Using PET-OMAD-S in UPET 0.3.1, I worked out the density and volume per atom for 10 crystals that contain hafnium, and these calculated values make up the table below. The mean atomic mass is fixed by the formula, so it is not one of the calculated results.

| crystal | density (g/cm³) | volume per atom (Å³) | mean atomic mass (u) |
|---|---|---|---|
| Cs2HfI6 (Fm-3m) | 5.3 | 42.247 | 133.97 |
| MgHfH3 (Cmcm) | 6.9 | 9.938 | 41.16 |
| Hf2Ti3SiCN3 (Imm2) | 7.6 | 12.672 | 58.27 |
| ZrHfSi2 (Pmc2_1) | 8.0 | 16.999 | 81.47 |
| KHf2BiO6 (Amm2) | 8.3 | 13.950 | 70.11 |
| Hf3TiO8 (Pmm2) | 9.3 | 10.623 | 59.28 |
| HfTiC2 (Cm) | 9.3 | 11.138 | 62.59 |
| HfAlPd2 (I4/mmm) | 10.8 | 16.023 | 104.58 |
| HfWO4 (P2_1) | 11.0 | 10.753 | 71.05 |
| HfTaVC2 (R3m) | 11.8 | 12.252 | 86.88 |

- In most cases a larger volume per atom goes with a higher mean atomic mass.
- Hf2Ti3SiCN3 and HfWO4 are a case where the tendency fails, since Hf2Ti3SiCN3 has the larger volume per atom (12.672 Å³ compared with 10.753 Å³) but a mean atomic mass that is lower (58.27 u compared with 71.05 u).
- Of the crystals in the table, Cs2HfI6 has the largest volume per atom (42.247 Å³) and MgHfH3 has the smallest volume per atom (9.938 Å³).